# Work function and density of states near the Fermi level for a set of films with (110) faces

Using PBE as implemented in PySCF, the work function and density of states near the Fermi level of 12 films with (110) faces were calculated. The results are shown below. Before these calculations, the structures were relaxed with PBEsol.

```
crystal       crystal structure                     film  work function (eV)  DOS within 0.2 eV of the Fermi level (states/eV per atom)
LaSb(110)             rock salt                   11.4 Å               3.571                                                        0.4
B3SbP2(110)                   –  10 Å, Sb at the surface               3.891                                                        0.2
Ti2HgSn(110)               Pmmm                    4.8 Å               4.213                                                        1.2
Ag2Au7(110)                   –  13 Å, Ag at the surface               4.213                                                        0.3
HfW(110)              CsCl type                   11.6 Å               4.320                                                        1.4
AgW2(110)                     –  13 Å, Ag at the surface               4.441                                                        0.6
CdAgSb(110)        half-Heusler                   11.6 Å               4.470                                                        0.4
W(110)                      bcc                   13.5 Å               4.832                                                        0.6
Ta(110)                       –  14 Å, Ta at the surface               4.954                                                        1.2
Au(110)                     bcc                   11.5 Å               5.031                                                        0.3
RuSi(110)             CsCl type                   12.4 Å               5.114                                                        0.3
IrRu(110)                P4/mmm                    7.6 Å               5.334                                                        1.1
```

For the crystals listed, the work function and the density of states near the Fermi level appear to be unrelated in any clear way. Among the 3 crystals that contain antimony, the work function averages 3.977 eV, while the others average 4.717 eV. The work function is largest for IrRu(110) and smallest for LaSb(110), with values of 5.334 eV and 3.571 eV.